What we had here were 10 sheets that contain bismuth, and for each of them we calculated the minimum direct gap, electron affinity and ionisation energy with HSEsol, using VASP. All the crystal structures had been relaxed beforehand with PBE+D3(BJ), and those were the structures the calculations used.

| crystal | form | minimum direct gap (eV) | electron affinity (eV) | ionisation energy (eV) |
|---|---|---|---|---|
| NaBiCl4 | 2 layers | 3.803 | 4.7 | 8.30 |
| ScBiS3 | single layer | 3.002 | 4.2 | 7.00 |
| BiSbSe2I2 | 2 layers | 2.005 | 4.3 | 6.32 |
| BiSbS3 | 2 layers | 1.342 | 4.9 | 6.23 |
| BiSbTeSe2 | 2 layers | 0.857 | 4.8 | 5.66 |
| Bi2S2O | 2 layers | 0.905 | 4.5 | 5.39 |
| BiSb3Te6 | single layer | 1.228 | 4.3 | 5.35 |
| Bi2Te3 | 2 layers | 0.844 | 4.5 | 5.33 |
| Bi3SbTe6 | 2 layers | 0.781 | 4.5 | 5.23 |
| BiSbTe3 | 2 layers | 0.729 | 4.4 | 5.09 |

As a tendency rather than a strict rule, the crystals with the higher ionisation energies also had the larger minimum direct gaps. An exception we marked was BiSbTeSe2. Its ionisation energy of 5.66 eV was higher than the 5.35 eV of BiSb3Te6, but its minimum direct gap of 0.857 eV came out smaller than the 1.228 eV of BiSb3Te6. The 5 crystals that contain tellurium had a mean minimum direct gap of 0.888 eV, compared with 2.211 eV for the others.